**Calculated maximum atomic spin moment, volume per atom and formation energy for crystals of space group P4_2/mnm**

Calculated with PBEsol in the unnamed plane-wave code, the maximum atomic spin moment, volume per atom and formation energy of 6 crystals of space group P4_2/mnm are collected in the table below.

| crystal | max. spin moment of an atom (μB) | volume per atom (Å³) | formation energy (eV/atom) |
|---|---|---|---|
| MnF2 | 4.10 | 12.85 | -2.25 |
| FeF2 | 3.27 | 11.84 | -1.82 |
| CoF2 | 2.47 | 11.37 | -1.62 |
| NiF2 | 1.56 | 10.88 | -1.64 |
| Fe2TeO6 | 1.05 | 9.78 | -1.20 |
| Fe2SeO6 | 1.21 | 9.26 | -1.05 |

As the volume per atom increases, the formation energy mostly decreases. The tendency fails for CoF2 and NiF2. Although CoF2 has the larger volume per atom, 11.37 Å³ against 10.88 Å³, its formation energy of -1.62 eV/atom is higher than the -1.64 eV/atom of NiF2. MnF2 has the largest volume per atom, 12.85 Å³, while Fe2SeO6 has the smallest, 9.26 Å³. A mean volume per atom of 10.29 Å³ holds for the 3 crystals that contain iron. The remaining ones average 11.70 Å³.